### Calculated work function and mean nearest-neighbour distance of sheets that contain titanium

The table below lists work function and mean nearest-neighbour distance for 11 sheets that contain titanium. All values were calculated at the LDA level with SIESTA.

| crystal | form | work function (eV) | mean nearest-neighbour distance (Å) |
|---|---|---|---|
| TiSiTe | single layer | 5.0 | 2.6384 |
| TiTe2 | single layer | 5.1 | 2.7432 |
| ZrTiTe4 | single layer | 5.1 | 2.7799 |
| HfTiTe2Se2 | single layer | 5.1 | 2.6343 |
| TiWTe4 | single layer | 5.2 | 2.7262 |
| ZrTiSnSe6 | single layer | 5.8 | 2.5893 |
| TiVS4 | single layer | 5.8 | 2.3451 |
| TiSeS | 3 layers | 5.8 | 2.4359 |
| TiS2 | 4 layers | 5.9 | 2.3931 |
| TiSnSe4 | 2 layers | 6.0 | 2.5727 |
| TiSnS4 | 2 layers | 6.3 | 2.4440 |

Of the crystals listed, ZrTiTe4 has the largest mean nearest-neighbour distance, at 2.7799 Å, and TiVS4 the smallest, at 2.3451 Å. The work function and the mean nearest-neighbour distance broadly move in opposite directions: a larger work function usually comes with a smaller mean nearest-neighbour distance. TiSnSe4 and TiVS4 do not follow this tendency. TiSnSe4 has the larger work function (6.0 eV against 5.8 eV), but its mean nearest-neighbour distance (2.5727 Å) is larger than that of TiVS4 (2.3451 Å).